## Crystals that contain lead: effective electron mass, elastic constant C12 and effective hole mass

The numbers below are calculated, not measured. They give effective electron mass, elastic constant C12 and effective hole mass for 8 crystals that contain lead, from WC runs in SIESTA 5.4.2. The mean atomic mass column comes straight from the formula, not from the calculations.

| crystal | structure | electron mass (mₑ) | mean atomic mass (u) | C12 (GPa) | hole mass (mₑ) |
|---|---|---|---|---|---|
| Hg3PbTe4 | P-43m | 0.2 | 165 | 42.14 | 0.955 |
| ZnPbTeSe | P3m1 | 0.3 | 120 | 27.06 | 0.451 |
| SnPbSeS | R3m | 0.4 | 109 | 29.28 | 0.501 |
| CsPbBr2Cl | P4/mmm | 0.2 | 107 | 6.28 | 0.151 |
| Ba2TiPbO6 | Fm-3m | 0.4 | 63 | 83.53 | 1.179 |
| CaPbF4 | R-3m | 0.6 | 54 | 66.85 | 4.517 |
| Sr2TiPbO6 | Fm-3m | 0.4 | 53 | 81.18 | 1.189 |
| TiZn2PbO6 | R3 | 0.4 | 48 | 152.86 | 2.048 |

For elastic constant C12, TiZn2PbO6 is at the top with 152.86 GPa. CsPbBr2Cl is at the bottom with 6.28 GPa. Elastic constant C12 and effective hole mass tend to go together. Where the elastic constant C12 is higher, the effective hole mass is usually larger too. It doesn't hold for every pair. Ba2TiPbO6 has an elastic constant C12 of 83.53 GPa and CaPbF4 one of 66.85 GPa. Still, the effective hole mass of Ba2TiPbO6 (1.179 mₑ) is smaller than that of CaPbF4 (4.517 mₑ). The 3 crystals that contain oxygen have a mean elastic constant C12 of 105.86 GPa. The others average 34.32 GPa.